**Results for point defects in crystals that contain bismuth: distance to the site's neighbours, change in volume per atom and maximum gap near the Fermi level**

This brief records the distance to the site's neighbours, change in volume per atom and maximum gap near the Fermi level calculated for 10 point defects in crystals that contain bismuth. All values came from r2SCAN+D3(BJ) calculations run in GPAW.

```
crystal    crystal structure                      defect  mean distance to neighbours (Å)  change in volume (%)  max. gap near the Fermi level (eV)
BiSbTeSe2                 Cm  Cl-doped, cell of 30 atoms                             2.97                 0.715                                 0.6
Bi2S3                   R-3m                    8.33% Sb                             2.99                 0.811                                 0.5
BiSCl                   Pnma                       25% P                             2.67                -0.262                                 1.5
BiTeCl                P6_3mc  Se-doped, cell of 24 atoms                             2.92                -0.254                                 1.2
BiSbTe2Se                 Pm                    12.5% As                             2.99                -4.156                                 0.3
Bi2TeSe2                R-3m                    12.5% As                             2.84                -1.939                                 0.7
Bi4As2Se3              P-3m1  Sn-doped, cell of 36 atoms                             3.03                -0.088                                 0.5
BiSbTe3                 P3m1                    11.1% As                             3.00                -5.285                                 0.2
BiSbSe3                 Pnma                      25% Sn                             3.02                -0.727                                 0.7
BiIO                  P4/nmm  Sn-doped, cell of 24 atoms                             2.19                -1.026                                 0.7
```

The change in volume per atom was largest for Bi2S3 with 8.33% Sb, with 0.811 %, and smallest for BiSbTe3 with 11.1% As, with -5.285 %. The maximum gap near the Fermi level and the change in volume per atom showed no evident connection across these crystals. The 5 crystals that contain tellurium had a mean change in volume per atom of -2.184 %. The others had a mean of -0.258 %.